## Table of defect formation energy and gap between filled and empty levels for cadmium interstitials

The table lists defect formation energy and gap between filled and empty levels for 13 cadmium interstitials. All values were calculated with PBEsol in GPAW 26.7.0.

```
crystal    crystal structure                             defect  defect formation energy (eV)  gap between filled and empty levels (eV)
CdS                 wurtzite  Cd interstitial, cell of 37 atoms                           3.4                                      0.51
Al2CdS4               spinel  Cd interstitial, cell of 29 atoms                           3.3                                      0.00
Al2CdSe4                 I-4  Cd interstitial, cell of 36 atoms                           2.9                                      0.00
CdZnS2                   R3m  Cd interstitial, cell of 29 atoms                           2.7                                      0.69
MgCd2AsP                P3m1  Cd interstitial, cell of 31 atoms                           2.1                                      0.00
CdBiBrO2              P2_1/m  Cd interstitial, cell of 31 atoms                           1.9                                      1.05
Cd2SeS                  P3m1  Cd interstitial, cell of 37 atoms                           1.8                                      0.03
Zn3CdTe4                P3m1  Cd interstitial, cell of 33 atoms                           1.8                                      0.06
Cd4Te2SeS                R3m  Cd interstitial, cell of 33 atoms                           1.7                                      0.00
ZnCd3Te4               P-43m  Cd interstitial, cell of 33 atoms                           1.7                                      0.47
Rb2CdCl4              I4/mmm  Cd interstitial, cell of 36 atoms                           1.4                                      1.52
CdAs2                 I4_122  Cd interstitial, cell of 25 atoms                           1.1                                      0.00
Cd3HgSeS3               P3m1  Cd interstitial, cell of 33 atoms                           0.9                                      0.00
```

No clear tendency links the defect formation energy to the gap between filled and empty levels in these data. Averaged over the 4 crystals that contain selenium, the gap between filled and empty levels is 0.01 eV. Averaged over the others, it is 0.48 eV. All defects are treated as neutral. The defect energies assume that atoms are exchanged with the pure elements.